**Cobalt-doped crystals that contain copper: change in volume per atom, distance to the site's neighbours and substitution energy from calculations**

For 20 cobalt-doped crystals that contain copper we calculated the change in volume per atom, distance to the site's neighbours and substitution energy with PET-OMat-S in UPET, and the table collects the results.

\begin{tabular}{lrrrrr}
\hline
crystal & crystal structure & defect & change in volume (\%) & mean distance to neighbours (Å) & substitution energy (eV) \\
\hline
CuPN2 & I-42d & Co-doped, cell of 32 atoms & 1.40 & 1.870 & 2.31 \\
CuAgS & Cmcm & Co-doped, +1.5\% biaxial strain in the (001) plane, cell of 24 atoms & 0.29 & 2.292 & 0.88 \\
CuInS2 & P-4m2 & Co-doped, cell of 32 atoms & 0.18 & 2.295 & 0.73 \\
BaCu2As2 & I4/mmm & Co-doped, cell of 25 atoms & 0.06 & 2.333 & -0.10 \\
TaCu3S4 & P-43m & Co-doped, cell of 32 atoms & 0.09 & 2.347 & 0.53 \\
VCu3Se4 & P-43m & Co-doped, cell of 32 atoms & -0.09 & 2.364 & 0.47 \\
LaGa3Cu & I4mm & Co-doped, cell of 25 atoms & -0.34 & 2.379 & 0.14 \\
GaCuSe2 & I-42d & Co-doped, cell of 32 atoms & 0.16 & 2.403 & 0.81 \\
CuSe2 & Pa-3 & Co-doped, cell of 24 atoms & -1.69 & 2.416 & -0.72 \\
Al4CuRu & I422 & Co-doped, cell of 24 atoms & -2.31 & 2.504 & 0.33 \\
Cu & hcp & Co-doped, cell of 36 atoms & -0.24 & 2.541 & 0.66 \\
Al3NiCu & P3m1 & Co-doped, cell of 30 atoms & -0.01 & 2.548 & 0.12 \\
CuPd & CsCl type & Co-doped, cell of 32 atoms & 0.01 & 2.589 & 0.56 \\
ZrTiCu2 & Cm & Co-doped, cell of 24 atoms & -0.23 & 2.651 & -0.43 \\
Cu2Sb & P4/nmm & Co-doped, −1.5\% biaxial strain in the (001) plane, cell of 24 atoms & -0.76 & 2.684 & 0.03 \\
Al2Cu & CdI2 type & Co-doped, cell of 27 atoms & -0.98 & 2.688 & -0.35 \\
AlCu & P4/mmm & Co-doped, +1.5\% biaxial strain in the (001) plane, cell of 32 atoms & -1.41 & 2.724 & -1.15 \\
Al5CuWMo & P4/mmm & Co-doped, cell of 32 atoms & -0.87 & 2.762 & -0.25 \\
CuPt7 & Fm-3m & Co-doped, cell of 32 atoms & 0.05 & 2.768 & 0.36 \\
CuAu3 & P4/mmm & Co-doped, cell of 32 atoms & -0.04 & 2.774 & 0.84 \\
\hline
\end{tabular}

As a rough pattern, crystals with a higher substitution energy also tend to have a larger change in volume per atom, though not every pair follows it. Not every pair fits. For Co-doped Al4CuRu the substitution energy is 0.33 eV and for Co-doped ZrTiCu2 it is -0.43 eV, so Co-doped Al4CuRu is ahead there. Its change in volume per atom, however, is smaller: -2.31 % for Co-doped Al4CuRu, -0.23 % for Co-doped ZrTiCu2. If we split the table, the 5 crystals that contain aluminium average -1.12 % in change in volume per atom, and the others average -0.08 %. We treat the defects as neutral, and the energies refer to exchanging atoms with the pure elements.